## Change in volume per atom and distance to the site's neighbours for a set of calcium-doped crystals

For 7 calcium-doped crystals we calculated the change in volume per atom and distance to the site's neighbours with CHGNet 0.3.0, running the chgnet package, and the results are summarised below.

```
crystal       crystal structure                                                             defect  change in volume (%)  mean distance to neighbours (Å)
YTaO4                      C2/c                                         Ca-doped, cell of 24 atoms                  1.31                            2.452
Na6S2ClO8F                Fm-3m                                         Ca-doped, cell of 36 atoms                  1.09                            2.381
Ba2Sr2RuMoO8               Amm2                                         Ca-doped, cell of 42 atoms                 -0.32                            2.737
KLaTi2O6                 P4/mmm                                         Ca-doped, cell of 40 atoms                 -0.35                            2.787
K2NiO2                   I4/mmm  Ca-doped, −1% biaxial strain in the (001) plane, cell of 25 atoms                 -2.00                            2.398
BaFe2As2                 I4/mmm                                         Ca-doped, cell of 25 atoms                 -2.02                            3.695
BaCl2                  fluorite                                         Ca-doped, cell of 24 atoms                 -2.98                            3.035
```

The change in volume per atom ranges from -2.98 % for Ca-doped BaCl2 to 1.31 % for Ca-doped YTaO4. Crystals with a larger distance to the site's neighbours tend to have a smaller change in volume per atom.

One exception is Ca-doped Ba2Sr2RuMoO8, whose distance to the site's neighbours of 2.737 Å is larger than the 2.398 Å of Ca-doped K2NiO2, whilst its change in volume per atom, -0.32 %, is larger than -2.00 %. Although their distances to the site's neighbours are close, at 2.381 Å for Ca-doped Na6S2ClO8F and 2.398 Å for Ca-doped K2NiO2, the changes in volume per atom differ clearly: 1.09 % against -2.00 %.